### Calculated volume per atom and density of crystals of space group P3m1

The following values of volume per atom and density were calculated for 12 crystals of space group P3m1 with rev-vdW-DF2, using VASP.

```
crystal,volume per atom (Å³),density (g/cm³)
Re3WTe5Se3,23.701,9.44
HfSnPbC,22.991,9.32
GePb4C3,21.952,8.86
VWSe3S,19.575,7.12
Al2In4Sb3N3,20.867,6.10
CdHgS2,25.996,6.02
MoSn3Se6S2,23.183,5.91
InAlN2,12.257,5.75
Cu2SeS,18.414,5.37
Ga2Ge2Se2S3,20.493,4.85
CrPCl,18.922,3.46
AlB5PN5,9.209,2.74
```

The largest volume per atom in the table belongs to CdHgS2, at 25.996 Å³. The smallest volume per atom belongs to AlB5PN5, at 9.209 Å³. Crystals with a larger volume per atom tend to have a higher density. The tendency does not hold for CdHgS2 and HfSnPbC. Although CdHgS2 has the larger volume per atom, 25.996 Å³ compared with 22.991 Å³, its density of 6.02 g/cm³ is lower than the 9.32 g/cm³ of HfSnPbC. The tendency also fails for MoSn3Se6S2 relative to VWSe3S. With a larger volume per atom of 23.183 Å³ compared with 19.575 Å³, MoSn3Se6S2 nevertheless shows a lower density, 5.91 g/cm³ against 7.12 g/cm³. The relation used is: density in g/cm³ = 1.6605 × mean atomic mass in u / volume per atom in Å³.